Films with (110) faces: mean nearest-neighbour distance and maximum atomic spin moment

For 11 films with (110) faces we computed the mean nearest-neighbour distance and maximum atomic spin moment at the PBE level in GPAW 26.7.0. The results are given in the following table.

```json
[
  {"crystal": "MnCrTe2(110)", "crystal structure": "P4/mmm", "film": "11.5 Å", "mean nearest-neighbour distance (Å)": 2.8054, "max. spin moment of an atom (μB)": 4.11},
  {"crystal": "MnNi2Sn(110)", "crystal structure": "Heusler", "film": "8.6 Å", "mean nearest-neighbour distance (Å)": 2.5418, "max. spin moment of an atom (μB)": 3.75},
  {"crystal": "MnZn(110)", "crystal structure": "CsCl type", "film": "17.0 Å", "mean nearest-neighbour distance (Å)": 2.5871, "max. spin moment of an atom (μB)": 3.40},
  {"crystal": "CrAu4(110)", "crystal structure": "I4/m", "film": "9.3 Å", "mean nearest-neighbour distance (Å)": 2.8188, "max. spin moment of an atom (μB)": 3.39},
  {"crystal": "MnGa(110)", "crystal structure": "P4/mmm", "film": "5.8 Å", "mean nearest-neighbour distance (Å)": 2.6570, "max. spin moment of an atom (μB)": 3.21},
  {"crystal": "FeCo(110)", "crystal structure": "CsCl type", "film": "12.1 Å", "mean nearest-neighbour distance (Å)": 2.4372, "max. spin moment of an atom (μB)": 2.89},
  {"crystal": "Fe2NiCu(110)", "crystal structure": "P4/mmm", "film": "3.6 Å", "mean nearest-neighbour distance (Å)": 2.4200, "max. spin moment of an atom (μB)": 2.83},
  {"crystal": "Fe2RuOs(110)", "crystal structure": "–", "film": "8 Å, Os at the surface", "mean nearest-neighbour distance (Å)": 2.5562, "max. spin moment of an atom (μB)": 2.68},
  {"crystal": "FeMo(110)", "crystal structure": "–", "film": "9 Å, Fe at the surface", "mean nearest-neighbour distance (Å)": 2.5188, "max. spin moment of an atom (μB)": 2.56},
  {"crystal": "Fe(110)", "crystal structure": "bcc", "film": "16.0 Å", "mean nearest-neighbour distance (Å)": 2.4556, "max. spin moment of an atom (μB)": 2.55},
  {"crystal": "Co(110)", "crystal structure": "fcc", "film": "5.0 Å", "mean nearest-neighbour distance (Å)": 2.4024, "max. spin moment of an atom (μB)": 1.85}
]
```

For the mean nearest-neighbour distance, the range runs from 2.4024 Å for Co(110) up to 2.8188 Å for CrAu4(110). Crystals with a larger maximum atomic spin moment tend to have a larger mean nearest-neighbour distance as well, though not in every case. For MnNi2Sn(110) against MnGa(110) it works the other way: the larger maximum atomic spin moment belongs to MnNi2Sn(110) (3.75 μB against 3.21 μB), but the mean nearest-neighbour distance of MnNi2Sn(110) is smaller (2.5418 Å against 2.6570 Å).